**Table of maximum zone-centre phonon frequency without LO shift, transverse speed of sound, elastic constant C13 and elastic constant C11 for crystals that contain oxygen**

Listed below are 11 crystals that contain oxygen. Their maximum zone-centre phonon frequency without LO shift, transverse speed of sound, elastic constant C13 and elastic constant C11 were calculated in SevenNet with SevenNet-l3i5.

| crystal | structure | max. phonon at Γ, no LO shift (cm⁻¹) | transverse speed of sound (km/s) | C13 (GPa) | C11 (GPa) |
|---|---|---|---|---|---|
| BaSrIrO4 | I4mm | 582.80 | 2.6 | 67.5 | 209.6 |
| Zn4SiGeO8 | I-4 | 849.75 | 3.0 | 107.3 | 156.7 |
| SiCO4 | I4_1md | 2542.77 | 5.0 | 140.7 | 313.9 |
| Hf2SiGeO8 | I-4 | 813.48 | 3.4 | 147.5 | 385.8 |
| CaSn2PbO6 | P4/mmm | 746.16 | 3.3 | 80.9 | 271.5 |
| KCeRu2O6 | P4/mmm | 759.20 | 2.8 | 164.4 | 290.3 |
| Ba2HfGeO6 | P4/mmm | 638.34 | 3.7 | 90.6 | 281.6 |
| Zn5CoO6 | P3m1 | 516.05 | 2.6 | 98.5 | 179.2 |
| Ca6SiSnO2 | P4/mmm | 305.79 | 3.3 | 40.6 | 111.0 |
| Ba2HfNbO6 | P4/mmm | 643.42 | 3.3 | 92.5 | 299.4 |
| Ba3CdP2O | P4/mmm | 288.89 | 1.7 | 16.2 | 45.6 |

Where maximum zone-centre phonon frequency without LO shift is higher, elastic constant C13 is mostly higher as well. An exception is CaSn2PbO6: its maximum zone-centre phonon frequency without LO shift is higher than that of Zn5CoO6 (746.16 cm⁻¹ against 516.05 cm⁻¹), yet its elastic constant C13 is lower (80.9 GPa against 98.5 GPa). The maximum zone-centre phonon frequency without LO shift of CaSn2PbO6 (746.16 cm⁻¹) is close to that of KCeRu2O6 (759.20 cm⁻¹), while their elastic constant C13 differs clearly, 80.9 GPa against 164.4 GPa.